Volume per atom and formation energy for a set of crystals that contain boron

For 14 crystals that contain boron, the volume per atom and formation energy were calculated with MACE-MPA-0, using MACE, and are collected in the table that follows.

```
crystal       structure  volume per atom (Å³)  formation energy (eV/atom)
ScBS3             I-4m2                17.643                      −0.941
CeGa3B3             R3m                17.383                       0.144
Na7AgB4O10           P1                12.142                      −2.085
CaPbB4C4           I422                11.958                      −0.003
BP          zinc blende                11.609                      −0.415
CaZn5B2N6        I4/mmm                11.573                      −0.143
ScIn2BN4           C2/m                11.231                       0.088
ScCo3B2          P6/mmm                10.140                      −0.547
Cr4AlGaB4          Cmmm                 9.544                      −0.398
FeNiB                Cm                 8.937                      −0.250
Co4B3              C2/c                 8.282                      −0.282
FeNiB2           P2_1/m                 7.891                      −0.289
FeNiB2             Amm2                 7.827                      −0.266
GaB2N3             P3m1                 7.600                      −0.637
```

The volume per atom is largest for ScBS3, which reaches 17.643 Å³, and smallest for GaB2N3, which has 7.600 Å³. In this table, the volume per atom and the formation energy show no clear relation to each other.

With volumes per atom of 12.142 Å³ and 11.958 Å³, Na7AgB4O10 and CaPbB4C4 are almost alike in this respect, yet the formation energy is −2.085 eV/atom for the one and −0.003 eV/atom for the other. Averaged over the 3 crystals that contain iron, the volume per atom is 8.218 Å³. For the remaining crystals the mean is 11.737 Å³.